Crystals of space group I-4m2, with calculated elastic constant C11, Young's modulus and formation energy

The table lists elastic constant C11, Young's modulus and formation energy for 7 crystals of space group I-4m2. All values were calculated with SevenNet-0 in SevenNet.

| crystal | C11 (GPa) | Young's modulus (GPa) | formation energy (eV/atom) |
|---|---|---|---|
| In3Sb2P | 54.99 | 34 | -0.113 |
| HfTiCN | 550.99 | 360 | -1.401 |
| ZrTi2NbO8 | 244.66 | 89 | -2.872 |
| SrMnAgAs2 | 85.89 | 38 | -0.488 |
| Zn3Te2Se | 72.28 | 45 | -0.555 |
| Mg3Se2S | 77.31 | 48 | -1.304 |
| GaIn2As2P | 87.46 | 61 | -0.259 |

Formation energy and Young's modulus tend to move in opposite directions. Where the formation energy is higher, the Young's modulus is mostly lower. Compare GaIn2As2P with Zn3Te2Se. GaIn2As2P has the higher formation energy (-0.259 eV/atom against -0.555 eV/atom), but its Young's modulus is higher (61 GPa against 45 GPa). Formation energy ranges from -2.872 eV/atom for ZrTi2NbO8 to -0.113 eV/atom for In3Sb2P.